For 8 crystals that contain titanium, the minimum direct gap and effective hole mass given below were obtained from PBE calculations performed in GPAW 26.7.0. The column for mean atomic mass is derived from the formula and does not depend on the calculations.

```json
[
  {"crystal": "TiO2", "structure": "Pbca", "mean atomic mass (u)": 27, "minimum direct gap (eV)": 2.37, "hole mass (mₑ)": 1.536},
  {"crystal": "TiSnPb2O6", "structure": "I4mm", "mean atomic mass (u)": 68, "minimum direct gap (eV)": 2.16, "hole mass (mₑ)": 0.719},
  {"crystal": "TiSi2O6", "structure": "C2", "mean atomic mass (u)": 22, "minimum direct gap (eV)": 4.22, "hole mass (mₑ)": 2.679},
  {"crystal": "TiSnPb2O6", "structure": "Pm", "mean atomic mass (u)": 68, "minimum direct gap (eV)": 1.92, "hole mass (mₑ)": 0.614},
  {"crystal": "TiGe2SnO6", "structure": "Amm2", "mean atomic mass (u)": 41, "minimum direct gap (eV)": 1.94, "hole mass (mₑ)": 0.893},
  {"crystal": "TiTl2As2S6", "structure": "P-3", "mean atomic mass (u)": 73, "minimum direct gap (eV)": 1.05, "hole mass (mₑ)": 0.505},
  {"crystal": "SrZrTiPbO6", "structure": "Pmm2", "mean atomic mass (u)": 53, "minimum direct gap (eV)": 2.80, "hole mass (mₑ)": 0.579},
  {"crystal": "Ti3SnPb2O9", "structure": "P4/mmm", "mean atomic mass (u)": 55, "minimum direct gap (eV)": 1.39, "hole mass (mₑ)": 0.448}
]
```

The smallest minimum direct gap in the table is that of TiTl2As2S6 (1.05 eV), and the largest minimum direct gap is that of TiSi2O6 (4.22 eV). Crystals with a higher mean atomic mass tend to have a smaller minimum direct gap. Comparing TiSnPb2O6 (I4mm) with Ti3SnPb2O9 gives a counterexample. The mean atomic mass of TiSnPb2O6 (I4mm) (68 u) exceeds that of Ti3SnPb2O9 (55 u), while the minimum direct gap of TiSnPb2O6 (I4mm) (2.16 eV) is larger than that of Ti3SnPb2O9 (1.39 eV).

The calculations say nothing about whether all of these crystals can be made, and some of them exist only on paper.